### Results for crystals that contain silicon: effective hole mass and band gap

We calculated effective hole mass and band gap for 10 crystals that contain silicon. The method was r2SCAN and the program was VASP 6.6.1. The results are collected in the table below. A different method, PBEsol, was used to relax the structures first. These results come from calculations alone. They do not show that all of the crystals can be made, and some have only ever existed on paper.

```
crystal,hole mass (mₑ),band gap (eV)
ZrHfSi2O8 (I-4),1.5,4.921
Ba2SiGeO6 (P2_1),5.4,4.642
Si3SnO8 (Immm),1.3,4.388
ZrSi2GeO8 (Cmm2),1.8,3.118
Li2CdSiO4 (C2/m),1.3,2.875
Zr2TiSiO8 (Cmm2),2.3,2.601
SiGe3Sn2N8 (Cm),0.9,1.558
Si4SnC5 (P3m1),0.6,1.148
Mg3SiGe2N6 (P31c),1.0,0.983
Si8GeSn (P1),0.2,0.736
```

- Ba2SiGeO6 has the largest effective hole mass in the table, 5.4 mₑ. At the other end, Si8GeSn has the smallest effective hole mass, 0.2 mₑ.
- For most crystals here, the band gap and the effective hole mass change in the same direction. A larger band gap usually comes with a larger effective hole mass.
- Si3SnO8 and Zr2TiSiO8 go against this tendency. Si3SnO8 has the larger band gap of the two (4.388 eV and 2.601 eV), but its effective hole mass of 1.3 mₑ is smaller than that of Zr2TiSiO8, which is 2.3 mₑ.
- The 6 crystals that contain oxygen have a mean effective hole mass of 2.3 mₑ. For the rest, the mean is 0.7 mₑ.